Crystals that contain phosphorus and their calculated density and mean nearest-neighbour distance

The table below lists the density and mean nearest-neighbour distance of 13 crystals that contain phosphorus, all calculated with PBEsol in VASP 6.6.1.

| crystal | structure | density (g/cm³) | mean nearest-neighbour distance (Å) |
|---|---|---|---|
| Ca3Ag3AsP2 | P-62c | 5.46 | 2.7337 |
| In4AsP3 | R-3m | 6.23 | 2.7317 |
| TaNbAsP | Pmm2 | 9.67 | 2.5389 |
| Cd2Ge2Bi2AsP | C2 | 6.56 | 2.5261 |
| AlGa3Bi2SbP | Cm | 6.06 | 2.5111 |
| Ni3P | Cu3Au type | 8.37 | 2.4397 |
| AlGa2InAsP3 | Cm | 4.23 | 2.3875 |
| AlGa3As2P2 | Cm | 4.34 | 2.3821 |
| Fe2Sb2P3Cl3 | Pmm2 | 4.68 | 2.3172 |
| Al2InPN2 | P3m1 | 4.15 | 2.0459 |
| GaB6P7 | R3m | 3.33 | 1.9807 |
| MgGaP2C2 | Pmm2 | 2.92 | 1.9154 |
| NiPO3 | R3m | 4.02 | 1.7184 |

The mean nearest-neighbour distance tends to follow the density, being larger for most crystals whose density is higher. A counterexample is Ni3P, whose density (8.37 g/cm³) is higher than that of Ca3Ag3AsP2 (5.46 g/cm³) but whose mean nearest-neighbour distance (2.4397 Å) is smaller than the value for Ca3Ag3AsP2 (2.7337 Å). Taken as a group, the 5 crystals that contain gallium average 4.18 g/cm³ in density, against 6.14 g/cm³ for all other entries. At one end of the range sits TaNbAsP, whose density is 9.67 g/cm³, and at the other end sits MgGaP2C2, with 2.92 g/cm³.